Computed net spin moment per atom and density of states near the Fermi level for crystals that contain manganese

Calculations with PBE, performed in FLEUR, provide the net spin moment per atom and density of states near the Fermi level of the 12 crystals that contain manganese shown below. Before these calculations, all structures had been relaxed using PBEsol. No calculation is involved in the mean atomic mass, which is obtained from the formula of each crystal.

| crystal | structure | net moment per atom (μB) | mean atomic mass (u) | DOS within 0.2 eV of the Fermi level (states/eV per atom) |
|---|---|---|---|---|
| MnFe6Pt | P4/mmm | 2.0 | 73 | 1.0 |
| MnGaNi2 | Heusler | 1.0 | 61 | 0.7 |
| MnAu2 | I4/mmm | 1.3 | 150 | 0.3 |
| TaMnC | I-4m2 | 0.7 | 83 | 0.6 |
| VMnAs | P4/nmm | 0.8 | 60 | 1.1 |
| MnPtAs | half-Heusler | 1.3 | 108 | 0.3 |
| MnNi2Sb | Heusler | 1.0 | 74 | 0.5 |
| MnFe2Ni2Pd3 | Amm2 | 1.5 | 75 | 0.9 |
| Mn2PdSe2S | P3m1 | 1.3 | 68 | 0.3 |
| Mn4Sn2CN | P-3m1 | 0.8 | 60 | 0.8 |
| Mn3NiO | P4/mmm | 1.5 | 48 | 1.1 |
| TiMnGa2 | Pmmm | 0.6 | 61 | 0.7 |

Across the table, the mean atomic mass is usually lower where the density of states near the Fermi level is higher. Compared with Mn2PdSe2S, TaMnC has a higher density of states near the Fermi level (0.6 states/eV per atom versus 0.3 states/eV per atom) but a higher mean atomic mass (83 u versus 68 u), contrary to the general pattern. MnFe6Pt likewise departs from the trend. Its density of states near the Fermi level (1.0 states/eV per atom) is higher than that of MnGaNi2 (0.7 states/eV per atom), while its mean atomic mass, at 73 u, is higher than the 61 u of MnGaNi2.